# Calculated change in volume per atom, maximum gap near the Fermi level and distance to the site's neighbours of tin-doped crystals

The change in volume per atom, maximum gap near the Fermi level and distance to the site's neighbours given here for 13 tin-doped crystals are calculated values (PBE, Quantum ESPRESSO).

```
crystal,crystal structure,defect,change in volume (%),max. gap near the Fermi level (eV),mean distance to neighbours (Å)
InAlSb2,R3m,"Sn-doped, cell of 28 atoms",-0.043,0.21,2.7294
AlInP2,R3m,"Sn-doped, cell of 28 atoms",0.325,1.20,2.5763
AlGaInP3,P3m1,"Sn-doped, cell of 24 atoms",0.497,1.09,2.5440
Sc2AlInN4,P2/m,"Sn-doped, cell of 32 atoms",-0.449,1.46,2.2159
Sc3AlN4,R-3m,"Sn-doped, cell of 32 atoms",2.199,0.41,2.2073
Si6GeC5,P31m,"Sn-doped, cell of 36 atoms",2.309,1.39,2.2011
Zn2CdO3,P3m1,"Sn-doped, cell of 24 atoms",0.435,0.41,2.1602
In2O3,R-3c,"Sn-doped, cell of 30 atoms",0.851,0.64,2.1445
AlF3,Cmcm,"Sn-doped, cell of 24 atoms",6.186,3.51,2.1401
AlGa2InO6,R3,"Sn-doped, cell of 40 atoms",3.131,2.08,2.1170
Al3InN4,Pm,"Sn-doped, cell of 32 atoms",0.750,1.89,2.1168
LiAsF6,R-3,"Sn-doped, cell of 32 atoms",8.096,5.10,1.9864
InHF2,P4/mmm,"Sn-doped, cell of 32 atoms",1.869,0.85,1.7893
```

Crystals with a larger distance to the site's neighbours tend to have a smaller change in volume per atom, although not without exception. One deviation concerns Sn-doped Si6GeC5 and Sn-doped Al3InN4: with 2.2011 Å against 2.1168 Å, Sn-doped Si6GeC5 has the larger distance to the site's neighbours, yet its change in volume per atom, 2.309 %, is larger than the 0.750 % of Sn-doped Al3InN4. With distance to the site's neighbours values of 2.1602 Å and 2.1401 Å, Sn-doped Zn2CdO3 and Sn-doped AlF3 are nearly identical in this respect, yet their change in volume per atom values, 0.435 % and 6.186 %, differ clearly. A mean change in volume per atom of 5.384 % is found for the 3 crystals that contain fluorine, and one of 1.000 % for the rest.